### Table of shear modulus, minimum optical phonon frequency and bulk modulus, crystals that contain germanium

Calculated values of shear modulus, minimum optical phonon frequency and bulk modulus for 9 crystals that contain germanium follow. Method: MACE-MPA-0. Program: MACE 0.3.16.

```
crystal            shear modulus (GPa)  min. optical phonon at Γ (cm⁻¹)  bulk modulus (GPa)
Zr2Ti2Si3Ge (Pm)                    89                            118.0                 144
YNbSiGeO8 (I-4m2)                   74                            114.1                 192
WSiGe (Ibam)                       164                            113.5                 234
Ta10SiGe5 (Fmm2)                   114                             80.7                 247
Ni3PdGe4 (P2_1/m)                   48                             80.3                 120
RbRu2Ge2 (Fddd)                     28                             61.5                  79
NiRuGe4 (R-3m)                      26                             54.5                 122
TiVGe2 (P4/mmm)                     47                             47.1                 128
W4GeC3 (P-43m)                      10                             44.7                 107
```

For Zr2Ti2Si3Ge the minimum optical phonon frequency is 118.0 cm⁻¹, the highest minimum optical phonon frequency listed. For W4GeC3 it is 44.7 cm⁻¹, the lowest minimum optical phonon frequency listed. Where the shear modulus is higher, the minimum optical phonon frequency is usually higher too. One case against the trend: for WSiGe the shear modulus is 164 GPa and the minimum optical phonon frequency is 113.5 cm⁻¹, for Zr2Ti2Si3Ge the shear modulus is 89 GPa and the minimum optical phonon frequency is 118.0 cm⁻¹. The higher shear modulus here comes with the lower minimum optical phonon frequency. The mean minimum optical phonon frequency is 106.6 cm⁻¹ among the 4 crystals that contain silicon and 57.6 cm⁻¹ among the others.